The following table collects the calculated lattice parameter c, mean nearest-neighbour distance and minimum direct gap of 7 crystals of space group I-42d. The calculations were carried out in SIESTA at the PBEsol+D3(BJ) level.

| crystal | c (Å) | mean nearest-neighbour distance (Å) | minimum direct gap (eV) |
|---|---|---|---|
| SiS2 | 8.921 | 2.15 | 2.387 |
| MgHgS2 | 11.678 | 2.46 | 1.480 |
| SnS2 | 10.550 | 2.43 | 1.377 |
| ZnGeP2 | 10.698 | 2.33 | 1.297 |
| GaCuS2 | 10.446 | 2.26 | 1.200 |
| MgHgTe2 | 13.002 | 2.77 | 1.019 |
| GaCuTe2 | 11.885 | 2.55 | 0.516 |

The mean nearest-neighbour distance and the lattice parameter c tend to rise together across the table. A counterexample is provided by SnS2 and ZnGeP2. The mean nearest-neighbour distance is 2.43 Å for SnS2 and 2.33 Å for ZnGeP2, so that of SnS2 is larger. The lattice parameter c is 10.550 Å for SnS2 and 10.698 Å for ZnGeP2, so that of SnS2 is smaller. The mean nearest-neighbour distance ranges from 2.15 Å for SiS2 to 2.77 Å for MgHgTe2.